### Table of surface energy, mean nearest-neighbour distance and minimum direct gap for films with (11-20) faces that contain selenium

The table below lists the surface energy, mean nearest-neighbour distance and minimum direct gap of 12 films with (11-20) faces that contain selenium. All values were calculated with PBEsol in VASP 6.6.1.

```
crystal,crystal structure,film,surface energy (J/m²),mean nearest-neighbour distance (Å),minimum direct gap (eV)
ZnSe(11-20),wurtzite,4.0 Å,0.320,2.365,2.765
MgZn3Se2S2(11-20),P3m1,5.9 Å,0.421,2.339,2.542
MgZnSe2(11-20),P3m1,8.2 Å,0.390,2.434,2.393
InAgSe2(11-20),R-3m,7.9 Å,0.455,2.455,2.223
ZnHgTeSe(11-20),P3m1,4.3 Å,0.190,2.470,1.965
CdSe(11-20),wurtzite,6.4 Å,0.327,2.589,1.764
MgPbSe2(11-20),R-3m,8.1 Å,0.456,2.641,1.694
ZnHgSeS(11-20),R3m,6.0 Å,0.257,2.379,1.377
SnPbSe2(11-20),R-3m,4.3 Å,0.251,2.758,1.358
GaAgTeSe(11-20),P3m1,5.8 Å,0.002,2.508,1.235
Pb5Te4Se(11-20),R-3m,4.5 Å,0.264,2.959,1.149
Sn2PbTe2Se(11-20),P3m1,4.4 Å,0.262,2.846,1.036
```

- The minimum direct gap ranged from 1.036 eV for Sn2PbTe2Se(11-20) to 2.765 eV for ZnSe(11-20).
- When the crystals were compared, those with a larger minimum direct gap mostly had a smaller mean nearest-neighbour distance.
- ZnHgTeSe(11-20) and ZnHgSeS(11-20) went against this. With 1.965 eV, ZnHgTeSe(11-20) had a larger minimum direct gap than ZnHgSeS(11-20), which had 1.377 eV. Even so, the mean nearest-neighbour distance of ZnHgTeSe(11-20), 2.470 Å, was larger than that of ZnHgSeS(11-20), 2.379 Å.
- Splitting the table into the 4 crystals that contain lead and the rest gave a mean minimum direct gap of 1.309 eV for the first group and 2.033 eV for the second.